### A comparison of density of states near the Fermi level and defect formation energy across point defects in crystals that contain oxygen

Using PBE in SIESTA 5.4.2, I worked out the density of states near the Fermi level and defect formation energy for 10 point defects in crystals that contain oxygen, and these calculated values make up the table below.

| crystal | crystal structure | defect | DOS within 0.4 eV of the Fermi level (states/eV per atom) | defect formation energy (eV) |
|---|---|---|---|---|
| BaTi2As2O | P4/mmm | As vacancy, cell of 23 atoms | 0.676 | 2.8 |
| BaSrRu2O6 | Imm2 | Ru vacancy, cell of 29 atoms | 0.524 | 1.4 |
| Ir2RuWO8 | Pmmm | O vacancy (next to 2 Ir and 1 Ru), cell of 23 atoms | 0.503 | 3.5 |
| BaYCu2O5 | P4/mmm | Cu vacancy, cell of 35 atoms | 0.493 | 2.2 |
| Ir3RuO8 | Cmmm | O vacancy (site 2 of 3), cell of 23 atoms | 0.491 | 3.5 |
| AgO | P4_2/mmc | H interstitial, cell of 33 atoms | 0.461 | −0.4 |
| TiRuO4 | P-42_1m | Ti-on-Ru antisite, cell of 24 atoms | 0.429 | −6.0 |
| SrCaCu2O4 | P4/mmm | Ca vacancy, cell of 31 atoms | 0.399 | 7.9 |
| VO2 | P4_2/mnm | V vacancy, cell of 23 atoms | 0.296 | −3.1 |
| VMnO4 | Pmn2_1 | Mn vacancy, cell of 23 atoms | 0.243 | 3.9 |

For these crystals, the defect formation energy and the density of states near the Fermi level seem to vary independently of each other. The defect formation energy is highest for the Ca vacancy in SrCaCu2O4, at 7.9 eV, and lowest for the Ti-on-Ru antisite in TiRuO4, at −6.0 eV. Only neutral defects are considered, and their energies assume that atoms are exchanged with the pure elements.